Calculations with LDA in VASP supplied the formation energy, volume per atom and density of states near the Fermi level shown below for 8 crystals that contain titanium.

| crystal | structure | formation energy (eV/atom) | volume per atom (Å³) | DOS within 0.2 eV of the Fermi level (states/eV per atom) |
|---|---|---|---|---|
| Ti4ZnSnN2 | P-6m2 | -1.32 | 13.1 | 0.6 |
| HfTi3Si4 | Pmmm | -0.59 | 14.5 | 0.5 |
| HfTi2CN2 | P3m1 | -1.77 | 10.1 | 0.3 |
| CsTiSeS | Pmm2 | -1.06 | 31.2 | 0.9 |
| TiAlW2 | Heusler | 0.17 | 14.9 | 1.4 |
| Hf2Ti3CN4 | C2/m | -1.94 | 10.1 | 0.4 |
| TiMo7 | C2/m | -0.11 | 15.0 | 0.5 |
| ZrHf2Ti2N5 | R3m | -2.16 | 10.4 | 0.3 |

As a rule, though not without exceptions, the crystals whose density of states near the Fermi level is higher also have the higher formation energy. One exception is CsTiSeS: its density of states near the Fermi level of 0.9 states/eV per atom is higher than the 0.5 states/eV per atom of TiMo7, but its formation energy, -1.06 eV/atom, is lower than that of TiMo7, -0.11 eV/atom.